# Formation energy, volume per atom and density of crystals of space group Fm-3m that contain oxygen

The formation energy, volume per atom and density shown for the following 8 crystals of space group Fm-3m that contain oxygen were obtained by calculation, with SevenNet-l3i5 as the method and SevenNet as the code.

```
crystal    formation energy (eV/atom)  volume per atom (Å³)  density (g/cm³)
Ca2HfSnO6                     −2.6801                  13.6             5.78
Sr2TiSnO6                     −2.6657                  13.1             5.56
ZrSnPb2O6                     −1.8913                  14.5             8.27
CaLaRu2O6                     −1.8106                  12.4             6.37
HfRuPb2O6                     −1.7543                  13.4             9.77
BaBiO3                        −1.8055                  17.4             7.54
ZrHfPb2O6                     −2.4640                  14.6             8.85
ZrHfZn2O6                     −1.9402                  13.9             5.95
```

As a rule, the density is higher where the formation energy is higher, though the trend is not strict. One exception is CaLaRu2O6. Its formation energy of −1.8106 eV/atom is higher than the −2.4640 eV/atom of ZrHfPb2O6, but its density, 6.37 g/cm³, is lower than that of ZrHfPb2O6, 8.85 g/cm³.